**Sheets that contain selenium: layer spacing, mean nearest-neighbour distance, energy above the bulk and minimum direct gap**

VASP was used with PBE+D4 to calculate layer spacing, mean nearest-neighbour distance, energy above the bulk and minimum direct gap. The calculations cover 6 sheets that contain selenium. The table below gives the results.

```
crystal       form  layer spacing (Å)  mean nearest-neighbour distance (Å)  energy above the bulk (J/m²)  minimum direct gap (eV)
In2TeSe   2 layers               8.50                               2.7532                          0.32                    0.865
Sb2Se3    2 layers               9.42                               2.8312                          0.40                    0.337
Sb2TeSe2  2 layers               9.59                               2.8738                          0.42                    0.464
Bi2Se3    3 layers               9.51                               2.9018                          0.39                    0.392
Sb2Te2Se  2 layers               9.64                               2.9659                          0.49                    0.393
Bi2Te2Se  3 layers               9.94                               3.0540                          0.42                    0.388
```

The largest mean nearest-neighbour distance in the table is that of Bi2Te2Se, 3.0540 Å. The smallest is that of In2TeSe, 2.7532 Å. Sorting by mean nearest-neighbour distance gives a rough picture of the layer spacing. Crystals with a larger mean nearest-neighbour distance mostly also have a larger layer spacing. Bi2Se3 and Sb2TeSe2 are an example of an exception. Although the mean nearest-neighbour distance of Bi2Se3 is larger, at 2.9018 Å against 2.8738 Å, its layer spacing is smaller, at 9.51 Å against 9.59 Å.